**Defect formation energy and maximum gap near the Fermi level for a set of nitrogen vacancies**

Each row gives one of 17 nitrogen vacancies. The columns hold the defect formation energy and maximum gap near the Fermi level, as calculated with PBE in Quantum ESPRESSO.

| crystal | crystal structure | defect | defect formation energy (eV) | max. gap near the Fermi level (eV) |
|---|---|---|---|---|
| GaInN2 | P3m1 | N vacancy (site 3 of 6), cell of 35 atoms | 1.10 | 0.60 |
| Sc2Al3InN6 | Amm2 | N vacancy (site 5 of 6), cell of 23 atoms | 2.56 | 0.77 |
| ScInN2 | R-3m | N vacancy, cell of 27 atoms | 2.61 | 1.50 |
| Sc2AlN3 | I4/mmm | N vacancy (next to 4 Al and 2 Sc), cell of 29 atoms | 2.65 | 0.43 |
| Sc2GaN3 | Immm | N vacancy (site 2 of 2), cell of 29 atoms | 2.76 | 0.30 |
| Y2Sc2InN5 | C2/m | N vacancy (next to 1 In, 3 Sc and 2 Y), cell of 29 atoms | 2.79 | 0.31 |
| Si3Ge3N8 | Imm2 | N vacancy (site 3 of 4), cell of 27 atoms | 2.80 | 1.31 |
| Sc4AlN5 | C2/m | N vacancy (next to 2 Al and 4 Sc), cell of 29 atoms | 3.07 | 0.54 |
| ScGaN2 | R-3m | N vacancy, +1% biaxial strain in the (0001) plane, cell of 27 atoms | 3.15 | 0.91 |
| ScAlGaN3 | Imm2 | N vacancy (site 2 of 3), cell of 29 atoms | 3.18 | 1.09 |
| GaAlN2 | P3m1 | N vacancy (next to 4 Ga), cell of 31 atoms | 3.28 | 1.80 |
| Al2Ga3InN6 | P3m1 | N vacancy (site 1 of 6), cell of 35 atoms | 3.40 | 1.08 |
| YAlInN3 | P3m1 | N vacancy (next to 3 Al and 3 Y), cell of 23 atoms | 3.59 | 0.30 |
| ScAlN2 | C2/m | N vacancy, +1% biaxial strain in the (11-20) plane, cell of 35 atoms | 3.65 | 0.33 |
| Sc6GaIn2N9 | P-31m | N vacancy (site 2 of 3), cell of 35 atoms | 3.73 | 0.48 |
| Sc3In2N5 | R-3m | N vacancy (site 3 of 3), cell of 29 atoms | 3.89 | 0.53 |
| Si2GeN4 | Pm | N vacancy (site 5 of 8), cell of 27 atoms | 5.27 | 1.22 |

The maximum gap near the Fermi level and the defect formation energy show no clear relation in this table.

The energies given are for neutral defects. Atoms are taken from or returned to the pure elements.